Computed density and effective electron mass for a set of crystals that contain selenium

The following table gives calculated values for the density and effective electron mass of 15 crystals that contain selenium. The calculations were carried out in the unnamed plane-wave code with PBEsol.

| crystal | structure | density (g/cm³) | electron mass (mₑ) |
|---|---|---|---|
| Zn2AlAgSe4 | I-42m | 5.2 | 0.1 |
| Li4SeSO8 | P-1 | 2.5 | 1.1 |
| GaPSe2S2 | C2 | 3.8 | 0.6 |
| Mg2Zn2Te3Se | R3m | 4.6 | 0.1 |
| ScCuSe2 | I-42d | 4.7 | 1.1 |
| Mg4BeSe5 | I-4 | 3.5 | 0.2 |
| Si3GeAs4SeO | P1 | 4.0 | 0.6 |
| Al4HgAs4Se | R3m | 4.8 | 0.1 |
| Mg2Zn2SeS3 | P3m1 | 3.4 | 0.2 |
| Al4GeSb2Se | I-42m | 4.0 | 0.1 |
| Mg2Cd4SeS5 | P3m1 | 4.2 | 0.1 |
| Ga2Se3 | P6_122 | 5.1 | 0.1 |
| Zn2CdHgSe2S2 | Pm | 5.9 | 0.1 |
| Zn4Cd8Te4SeS7 | P1 | 5.3 | 0.1 |
| Na2LiTaSe3S | Cm | 2.7 | 1.6 |

- Broadly speaking, the density decreases as the effective electron mass increases in this set, so that a larger effective electron mass generally means a lower density.
- The trend does not hold for ScCuSe2 and Mg4BeSe5. Although the effective electron mass of ScCuSe2 is larger (1.1 mₑ compared with 0.2 mₑ), its density of 4.7 g/cm³ is higher than the 3.5 g/cm³ of Mg4BeSe5.
- One more exception can be observed. Here GaPSe2S2 shows a larger effective electron mass than Mg2Zn2SeS3, with 0.6 mₑ against 0.2 mₑ, while the density of GaPSe2S2 (3.8 g/cm³) is higher than that of Mg2Zn2SeS3 (3.4 g/cm³).